Below are the calculated density of states near the Fermi level and work function of 10 films with (001) faces. All values come from RPBE calculations in SIESTA. The geometries were taken from an earlier relaxation with PBE.

```
crystal,crystal structure,film,DOS within 0.2 eV of the Fermi level (states/eV per atom),work function (eV)
HfTi2N3(001),Immm,13.9 Å,0.375,2.865
HfAl2Pd3(001),–,"7 Å, Hf at the surface",0.474,3.076
LaMnSi2(001),Cmcm,6.0 Å,0.496,3.129
Fe(001),bcc,11.3 Å,0.954,3.198
HfC(001),–,"9 Å, Hf at the surface",0.149,3.545
FeNi(001),Cccm,6.2 Å,1.009,3.614
Ta2NbC3(001),Immm,9.5 Å,0.378,3.655
MnSi(001),P2_13,6.8 Å,0.616,4.006
Al3Ag2(001),C2/m,15.0 Å,0.401,4.028
InTe(001),–,"9 Å, In at the surface",0.418,4.386
```

In this table, the work function and the density of states near the Fermi level show no clear relation. Among these crystals, the density of states near the Fermi level is highest for FeNi(001), at 1.009 states/eV per atom, and lowest for HfC(001), at 0.149 states/eV per atom. A similar work function does not imply a similar density of states near the Fermi level: FeNi(001) and Ta2NbC3(001) have 3.614 eV and 3.655 eV in the first, but 1.009 states/eV per atom and 0.378 states/eV per atom in the second.